### Work function and density of states near the Fermi level of films that contain palladium

Below are 18 films that contain palladium. For each one, the table shows the work function and density of states near the Fermi level that come out of our r2SCAN calculations in VASP 6.6.1. Before these calculations, we relax the crystal structures with a different method, PBE.

```
crystal,crystal structure,film,work function (eV),DOS within 0.2 eV of the Fermi level (states/eV per atom)
PdSe2(111),Pa-3,7.2 Å,5.65,0.653
PdPt(11-20),R-3m,9.8 Å,5.05,1.821
PdAs2(001),Pa-3,9.1 Å,5.03,0.426
PdIrGe(100),P4/nmm,9.7 Å,4.99,0.600
PdSbS(001),P2_13,6.3 Å,4.92,0.432
NiPdSiGe(110),Pmm2,7.1 Å,4.79,0.374
Al2AgPd(110),Heusler,6.6 Å,4.75,0.369
NiPdSi2(100),Pmn2_1,3.4 Å,4.73,0.423
Pd2SiGe(100),Pmn2_1,8.7 Å,4.64,0.392
NbPd3(100),I4/mmm,5.9 Å,4.55,0.912
NiPdGe(001),P4/nmm,18.9 Å,4.35,0.172
Ti2Pd3(001),Cmcm,6.9 Å,4.32,0.931
FePd(11-20),R-3m,5.4 Å,4.28,0.675
LiPd2Sb(110),Heusler,9.0 Å,4.21,0.480
PdBi2(100),I4/mmm,5.0 Å,4.00,0.526
PdPb2(101),I4/mcm,6.8 Å,3.96,0.748
BaPd2As2(100),I4/mmm,6.8 Å,3.75,0.532
Mg2ZnPd(110),Heusler,4.6 Å,3.71,0.524
```

We find no clear link between density of states near the Fermi level and work function across this table. PdSe2(111) has the largest work function in the table, 5.65 eV, and Mg2ZnPd(110) has the smallest, 3.71 eV.